The table below holds the refractive index, static permittivity, volume per atom and minimum optical phonon frequency for 12 crystals that contain zinc. All values are computed with r2SCAN in the unnamed code.

```
crystal      structure  long-wavelength refractive index  static relative permittivity  volume per atom (Å³)  min. optical phonon at Γ (cm⁻¹)
Mg2Zn2CdSe5       Imm2                             2.331                          8.43                 25.29                            40.15
ZnGa2O4         spinel                             1.961                         10.54                 10.31                           133.60
Ba2ZnWO6         Fm-3m                             2.137                         31.85                 13.42                           120.27
Sr2ZnWO6          I4/m                             2.095                         28.42                 12.48                            14.59
Zn8Se3S5          P3m1                             2.404                          8.92                 20.73                            29.23
Mg2Zn3CdO6          Cm                             1.969                          8.10                 12.47                            61.42
MgZnO2             R3m                             1.864                          7.09                 11.83                           120.86
Ca2ZnO3          P-3m1                             1.981                         22.16                 12.25                            84.87
BaZnF4          Cmc2_1                             1.552                         12.06                 14.82                            53.17
Ba3Nb2ZnO9       P-3m1                             2.173                         51.98                 13.76                            95.65
TiZnO3             R-3                             2.306                         24.40                 10.30                           137.99
ZnAlNO          Pmc2_1                             2.042                          9.01                 11.03                           106.06
```

In this table TiZnO3 reaches the highest minimum optical phonon frequency, 137.99 cm⁻¹, while Sr2ZnWO6 has the lowest minimum optical phonon frequency, 14.59 cm⁻¹. I see a tendency for crystals with a larger volume per atom to have a lower minimum optical phonon frequency, with some exceptions. Compare Ba2ZnWO6 with Ca2ZnO3. With 13.42 Å³ against 12.25 Å³, Ba2ZnWO6 has a larger volume per atom, yet its minimum optical phonon frequency of 120.27 cm⁻¹ is higher than the 84.87 cm⁻¹ of Ca2ZnO3. Averaged over the 9 crystals that contain oxygen, the minimum optical phonon frequency is 97.26 cm⁻¹. For the rest it is 40.85 cm⁻¹. Although Sr2ZnWO6 (12.48 Å³) and Ca2ZnO3 (12.25 Å³) are close in volume per atom, their minimum optical phonon frequency differs clearly, with 14.59 cm⁻¹ for Sr2ZnWO6 against 84.87 cm⁻¹ for Ca2ZnO3. Calculations of this kind do not show whether all of these crystals can be made, and some of them exist only on paper.